Computed densities of states near the Fermi level of selected crystals that contain ruthenium

Listed here are 10 crystals that contain ruthenium with their densities of states near the Fermi level. The values were calculated with LDA, using SIESTA 5.4.2. Structural relaxation had been carried out earlier with r2SCAN. The column of mean atomic mass is fixed by the formula of each crystal and is not a computed result.

```
crystal    structure  mean atomic mass (u)  DOS within 0.2 eV of the Fermi level (states/eV per atom)
NiCu3Ru         I4mm                  70.1                                                        1.0
CoRu7          P-6m2                  95.8                                                        0.9
PtRu7          P-6m2                 112.8                                                        0.9
RhRu7          P-6m2                 101.3                                                        0.8
Cu2Ru         I4/mmm                  76.1                                                        0.8
IrRu7          P-6m2                 112.5                                                        0.8
Ti2RuMo2      I4/mmm                  77.7                                                        0.5
Ti2RuMoN2       Imm2                  53.5                                                        0.4
ScRuGe         P-62m                  72.9                                                        0.3
TaInRu2      Heusler                 124.5                                                        0.2
```

No consistent connection between the mean atomic mass and the density of states near the Fermi level can be seen among these crystals.